**Calculated gap between filled and empty levels, maximum atomic spin moment and defect formation energy of fluorine interstitials in crystals that contain fluorine**

Below, 6 fluorine interstitials in crystals that contain fluorine are compared by their gap between filled and empty levels, maximum atomic spin moment and defect formation energy. Every entry is a calculated result, obtained with PBE in VASP 6.6.1.

| crystal | crystal structure | defect | gap between filled and empty levels (eV) | max. spin moment of an atom (μB) | defect formation energy (eV) |
|---|---|---|---|---|---|
| AgHF2 | R-3m | F interstitial, cell of 53 atoms | 0.00 | 0.09 | -0.973 |
| MgF2 | Imma | F interstitial, cell of 25 atoms | 0.63 | 0.45 | 0.218 |
| K2TiF6 | P-3m1 | F interstitial, cell of 28 atoms | 0.85 | 0.34 | 0.892 |
| AlF3 | R-3c | F interstitial, cell of 33 atoms | 0.00 | 0.69 | 6.521 |
| AlGaF6 | R-3 | F interstitial, cell of 33 atoms | 1.19 | 0.68 | 1.585 |
| KAuF4 | I4/mcm | F interstitial, cell of 25 atoms | 0.46 | 0.38 | 0.369 |

The gap between filled and empty levels and the defect formation energy appear to vary independently of each other within this set. The defects carry no charge. Their energies are for exchange of atoms with the pure elements.